### Longitudinal speed of sound, elastic constant C11 and shear modulus calculated for crystals that contain cadmium

The table summarizes the longitudinal speed of sound, elastic constant C11 and shear modulus computed for 8 crystals that contain cadmium, using the PBEsol method as implemented in the unnamed plane-wave code.

```
crystal	structure	longitudinal speed of sound (km/s)	C11 (GPa)	shear modulus (GPa)
CdBiO3	R3	4.3	200	35.3
Mg2ZnCdO4	P3m1	5.8	163	31.6
MgCdO2	P4/nmm	6.2	249	65.9
MgCd2O3	P3m1	4.9	131	20.8
MgCdGe	half-Heusler	4.0	84	22.3
Cd2SiSnP4	I-4	5.1	106	34.3
CdO	wurtzite	4.3	137	16.1
Cd2BiSbO6	R3	4.6	216	38.6
```

In most cases, the elastic constant C11 is higher where the shear modulus is higher. An exception is provided by MgCdGe and CdO: MgCdGe has the higher shear modulus (22.3 GPa against 16.1 GPa), yet its elastic constant C11 is lower (84 GPa against 137 GPa). Among the crystals listed, MgCdO2 exhibits the highest shear modulus, at 65.9 GPa, while CdO exhibits the lowest, at 16.1 GPa.

The synthesisability of these crystals is not addressed by calculations of this type, and a number of them are purely hypothetical.